Listed here are the mean nearest-neighbour distance, work function, surface energy and density of states near the Fermi level of 10 films that contain copper. Each value was computed with PBEsol in VASP.

\begin{tabular}{lrrrrrr}
\hline
crystal & crystal structure & film & mean nearest-neighbour distance (Å) & work function (eV) & surface energy (J/m²) & DOS within 0.2 eV of the Fermi level (states/eV per atom) \\
\hline
InCu3O2(0001) & R-3m & 9.7 Å & 1.917 & 4.6 & 0.2 & 0.05 \\
Cu2As(100) & P4/nmm & 7.5 Å & 2.423 & 4.9 & 1.0 & 0.51 \\
CuAg(001) & C2/m & 17.2 Å & 2.562 & 4.5 & 1.3 & 0.30 \\
CuAu(100) & Pmmn & 5.6 Å & 2.516 & 4.8 & 1.5 & 0.28 \\
Zr2CuPt(110) & P4/mmm & 7.0 Å & 2.765 & 3.9 & 1.8 & 1.22 \\
ZnCuPt2(110) & Heusler & 6.4 Å & 2.566 & 5.2 & 1.8 & 0.52 \\
TiAlCoCu(110) & P4mm & 9.9 Å & 2.437 & 4.3 & 1.9 & 0.79 \\
TiAl3CuPt(010) & Amm2 & 5.5 Å & 2.597 & 4.2 & 2.0 & 0.62 \\
NiCu(110) & CsCl type & 9.8 Å & 2.396 & 5.1 & 2.1 & 1.33 \\
Ni2Cu3(100) & C2/m & 10.8 Å & 2.427 & 4.9 & 2.4 & 1.12 \\
\hline
\end{tabular}

At 2.4 J/m², the surface energy of Ni2Cu3(100) is the highest here. The surface energy of InCu3O2(0001), 0.2 J/m², is the lowest. Where the surface energy is higher, the density of states near the Fermi level is mostly higher as well. Compare TiAl3CuPt(010) and Zr2CuPt(110). The surface energy is higher for TiAl3CuPt(010) (2.0 J/m²) than for Zr2CuPt(110) (1.8 J/m²). The density of states near the Fermi level is lower for TiAl3CuPt(010) (0.62 states/eV per atom) than for Zr2CuPt(110) (1.22 states/eV per atom).